Minimum direct gaps for crystals that contain titanium: calculated values

For 11 crystals that contain titanium, we calculated minimum direct gaps with rev-vdW-DF2 as implemented in VASP 6.6.1, and the results are collected below. For the structures, we relied on a prior relaxation with r2SCAN. The formula alone gives the mean atomic mass, so that column does not depend on the calculations.

| crystal | mean atomic mass (u) | minimum direct gap (eV) |
|---|---|---|
| Ti2GaPt2Sb (I-42d) | 112.9 | 0.7 |
| TiCu2HgS4 (I-42m) | 63.0 | 0.4 |
| Hf3TiO8 (Pmmm) | 59.3 | 1.6 |
| Ba3Ti2SnO9 (Cmmm) | 51.4 | 2.4 |
| SrTi2PbO6 (I4mm) | 48.7 | 2.0 |
| BaSrTi2O6 (I4mm) | 41.7 | 1.8 |
| SrCaTi2O6 (I4mm) | 31.9 | 1.9 |
| TiGeO4 (Pmn2_1) | 30.7 | 1.6 |
| TiGeO4 (P321) | 30.7 | 3.8 |
| SrMgTi2O6 (I4mm) | 30.4 | 2.5 |
| TiO2 (Pbcn) | 26.6 | 2.6 |

- There is a clear tendency in the table for a larger minimum direct gap to come with a lower mean atomic mass.
- The tendency does not hold for Ba3Ti2SnO9 compared with TiGeO4 (Pmn2_1). Although the minimum direct gap of Ba3Ti2SnO9 is larger, at 2.4 eV against 1.6 eV, its mean atomic mass of 51.4 u is higher than the 30.7 u of TiGeO4 (Pmn2_1).
- Of all entries, TiGeO4 (P321) has the largest minimum direct gap, at 3.8 eV, and TiCu2HgS4 the smallest, at 0.4 eV.